The table summarizes the mean nearest-neighbour distance and maximum atomic spin moment computed for 12 films that contain selenium, using the PBEsol method as implemented in GPAW.

```
crystal          crystal structure                     film  mean nearest-neighbour distance (Å)  max. spin moment of an atom (μB)
V5Se2O8(100)                     –  11 Å, Se at the surface                                 1.92                             1.282
CrCuSe2(11-20)                 R3m                    3.7 Å                                 2.35                             2.810
FeSe(10-10)              NiAs type                    9.7 Å                                 2.44                             2.134
V2PSe(11-20)                     –    7 Å, P at the surface                                 2.36                             1.379
MnCdSeS(11-20)                 R3m                    5.7 Å                                 2.51                             4.030
VSe(11-20)               NiAs type                    3.6 Å                                 2.49                             1.835
MnSe(001)                rock salt                   13.1 Å                                 2.58                             3.979
V2SeS(11-20)                     –    7 Å, S at the surface                                 2.38                             1.746
Cr3Se4(001)                   C2/m                   16.8 Å                                 2.46                             3.151
Fe3Te4Se2(010)                   –   9 Å, Se at the surface                                 2.43                             1.238
TiCrSe2(11-20)               P-3m1                    7.1 Å                                 2.48                             3.313
CrFeTeSe(11-20)               P3m1                    5.8 Å                                 2.39                             2.688
```

Crystals with a larger maximum atomic spin moment tend to show a larger mean nearest-neighbour distance as well. An exception is provided by CrCuSe2(11-20) and Fe3Te4Se2(010): CrCuSe2(11-20) has the larger maximum atomic spin moment (2.810 μB against 1.238 μB), yet its mean nearest-neighbour distance is smaller (2.35 Å against 2.43 Å).